### A comparison of maximum atomic spin moment and maximum gap near the Fermi level across point defects in crystals that contain silicon

This section turns to 15 point defects in crystals that contain silicon, whose maximum atomic spin moment and maximum gap near the Fermi level were computed with PBE0@PBE as implemented in GPAW 26.7.0 and are listed in the table that follows. The geometries were not relaxed anew here, but taken from an earlier relaxation with PBEsol.

\begin{tabular}{lrrrr}
\hline
crystal & crystal structure & defect & max. spin moment of an atom (μB) & max. gap near the Fermi level (eV) \\
\hline
Si3GeO8 & C2 & Si vacancy (site 2 of 2), cell of 47 atoms & 0.54 & 3.244 \\
SiO2 & P1 & F interstitial, cell of 25 atoms & 0.47 & 4.175 \\
Tl2SiF6 & Fm-3m & Hg-doped, cell of 36 atoms & 0.46 & 2.841 \\
Zr2HfSiO8 & I-4 & Zr vacancy (4-fold site), cell of 23 atoms & 0.40 & 4.042 \\
SnSiO4 & Cmmm & N-doped, cell of 24 atoms & 0.31 & 3.961 \\
Hf2SiGeO8 & I-4m2 & 12.5\% N & 0.28 & 2.983 \\
Si2GeO6 & C2 & H interstitial, cell of 37 atoms & 0.24 & 3.338 \\
Si2GeN4 & Pm & C-doped, cell of 28 atoms & 0.24 & 2.755 \\
Si3N4 & I-43d & Si-on-N antisite, cell of 28 atoms & 0.23 & 2.030 \\
Zr3Si3N8 & R3 & N vacancy (next to 1 Si), cell of 27 atoms & 0.20 & 1.800 \\
Hf3Si3N8 & R3 & N vacancy (next to 1 Si), cell of 27 atoms & 0.20 & 1.919 \\
SiGe2SnO8 & C2 & Sb-doped, cell of 24 atoms & 0.18 & 2.345 \\
Y2Si2O7 & C2/m & Sb-doped, cell of 33 atoms & 0.17 & 2.622 \\
MgSiN2 & I-42d & Mg vacancy, cell of 31 atoms & 0.16 & 2.441 \\
SrSi6N8 & Imm2 & O-doped, cell of 30 atoms & 0.12 & 2.881 \\
\hline
\end{tabular}

Of all the crystals listed, the Si vacancy in Si3GeO8 shows the largest maximum atomic spin moment (0.54 μB), while the smallest maximum atomic spin moment belongs to O-doped SrSi6N8 (0.12 μB). Looking across the table, the maximum gap near the Fermi level is mostly larger where the maximum atomic spin moment is larger, even if this does not hold for every pair of crystals. An exception can be seen in the Si-on-N antisite in Si3N4 compared with O-doped SrSi6N8, since the Si-on-N antisite in Si3N4 has a larger maximum atomic spin moment (0.23 μB as opposed to 0.12 μB) but a smaller maximum gap near the Fermi level (2.030 eV as opposed to 2.881 eV). The comparison of Hg-doped Tl2SiF6 with the H interstitial in Si2GeO6 gives a further exception. Here the larger maximum atomic spin moment belongs to Hg-doped Tl2SiF6 (0.46 μB, against 0.24 μB for the H interstitial in Si2GeO6), while the maximum gap near the Fermi level of Hg-doped Tl2SiF6, at 2.841 eV, is smaller than the 3.338 eV found for the H interstitial in Si2GeO6. For the 6 crystals that contain nitrogen, the maximum atomic spin moment averages 0.19 μB, whereas for the remaining crystals it averages 0.34 μB.